## Table of effective electron mass and mean nearest-neighbour distance for crystals that contain zinc

Calculations with r2SCAN in the unnamed plane-wave code yield the effective electron mass and mean nearest-neighbour distance for 11 crystals that contain zinc. These values make up the table.

```
crystal      structure  electron mass (mₑ)  mean nearest-neighbour distance (Å)
Zn4CdTe4Se        Imm2                0.11                               2.5916
MgZnAlCuTe4        I-4                0.15                               2.6383
Zn5Te3S2           R3m                0.16                               2.4585
ZnGaCuS3            Cm                0.18                               2.2809
MgZn4S5           Imm2                0.21                               2.3446
SrZnO2            Pnma                0.34                               2.1104
BaSrZn2O4         Amm2                0.34                               2.1452
MgZnO2           P-3m1                0.34                               2.1132
SrZn2O3           Cmmm                0.35                               2.0343
ZnCdSiS4          Imma                0.52                               2.3641
MgZnC2N4          P2/m                0.59                               1.4645
```

On the whole, the crystals with the larger mean nearest-neighbour distance are those with the smaller effective electron mass. One exception is ZnCdSiS4. Its mean nearest-neighbour distance of 2.3641 Å exceeds the 2.1104 Å of SrZnO2, but its effective electron mass (0.52 mₑ) is larger than that of SrZnO2 (0.34 mₑ). The 3 crystals that contain tellurium have a mean effective electron mass of 0.14 mₑ. The others average 0.36 mₑ. MgZn4S5 and ZnCdSiS4 match closely in mean nearest-neighbour distance, at 2.3446 Å and 2.3641 Å respectively. Their effective electron masses, 0.21 mₑ and 0.52 mₑ, do not.